Change in volume per atom and distance to the site's neighbours of point defects in crystals that contain aluminium

The table below lists change in volume per atom and distance to the site's neighbours for 17 point defects in crystals that contain aluminium. All values were calculated with MACE-MPA-0+D3(BJ) in MACE.

```
crystal       crystal structure                      defect  change in volume (%)  mean distance to neighbours (Å)
AlPO4                    C222_1  Si-doped, cell of 24 atoms                −3.953                            1.634
Al2GaInSb4                P-4m2                    3.12% Ge                −0.538                            2.550
AlGaIn2Sb4                 Amm2  Mg-doped, cell of 32 atoms                −0.318                            2.767
Al3InO6                      R3  Si-doped, cell of 40 atoms                −0.249                            1.835
AlGa2In3P6                   Cm  Zn-doped, cell of 36 atoms                −0.230                            2.419
AlSe                      P-6m2   P-doped, cell of 32 atoms                −0.219                            2.312
AlAs                zinc blende  Ge-doped, cell of 54 atoms                 0.398                            2.464
AlGa4InAs2P4                 Cm  Se-doped, cell of 36 atoms                 0.703                            2.564
Al4GaSb5                    R3m  Hg-doped, cell of 40 atoms                 0.861                            2.764
Al4C3                      R-3m  Tl-doped, cell of 49 atoms                 1.950                            2.111
AlGa3As2P2                   Cm  Pb-doped, cell of 32 atoms                 2.155                            2.646
AlAgS2                     P3m1  Hg-doped, cell of 36 atoms                 2.623                            2.803
Al5Ga3N8                   P3m1                    16.7% Pb                 3.130                            2.259
AlGa5N6                    P3m1  As-doped, cell of 36 atoms                 4.437                            2.286
GaAlN2                       Cm  As-doped, cell of 36 atoms                 4.836                            2.262
Al2PN                       R3m   S-doped, cell of 28 atoms                 5.038                            2.413
AlGaBAs3                 C222_1  Hg-doped, cell of 24 atoms                 6.548                            2.560
```

At the two ends of the change in volume per atom range sit Hg-doped AlGaBAs3, with 6.548 %, and Si-doped AlPO4, with −3.953 %. We find no clear connection between the distance to the site's neighbours and the change in volume per atom in this set.

For the 4 crystals that contain nitrogen, the change in volume per atom averages 4.360 %. The other crystals average 0.749 %. For Zn-doped AlGa2In3P6 and S-doped Al2PN, the distance to the site's neighbours is almost the same (2.419 Å and 2.413 Å), while the change in volume per atom differs markedly (−0.230 % and 5.038 %).